Calculations with vdW-DF-cx in SIESTA 5.4.2 give the density, minimum direct gap and lattice parameter a of the 11 crystals of space group P4mm that contain oxygen shown in the table. The mean atomic mass column is derived from the formula of each crystal, not calculated.

```
crystal    density (g/cm³)  minimum direct gap (eV)  mean atomic mass (u)   a (Å)
NaNbO3                 4.4                    2.466                    33  3.9441
PbTiO3                 8.2                    1.879                    61  3.9168
BaCaHf2O6              7.4                    3.773                    63  5.8315
MgGeO2                 3.6                    2.025                    32  3.8077
SnPbO3                 8.7                    1.542                    75  4.1067
GeSnO2                 5.8                    1.741                    56  3.7533
BaTiO3                 6.0                    2.180                    47  3.9806
MgSnO2                 4.2                    1.812                    44  3.9064
BaCaSn2O6              6.0                    0.813                    51  5.8221
CsNbO3                 5.2                    2.459                    55  3.8525
HfPbO3                10.1                    2.542                    87  4.1230
```

The density is highest for HfPbO3 and lowest for MgGeO2, at 10.1 g/cm³ and 3.6 g/cm³ respectively. Crystals with a higher mean atomic mass tend to have a higher density as well.

The trend does not hold for every pair. CsNbO3 has the higher mean atomic mass (55 u against 47 u), yet its density is lower than that of BaTiO3 (5.2 g/cm³ against 6.0 g/cm³). The heavier atoms of CsNbO3 would raise its density, but its volume per atom of 17.58 Å³, compared with 12.83 Å³ for BaTiO3, lowers it by more. Hence CsNbO3 is the less dense of the two. The 3 crystals that contain lead have a mean density of 9.0 g/cm³. The others have a mean of 5.3 g/cm³.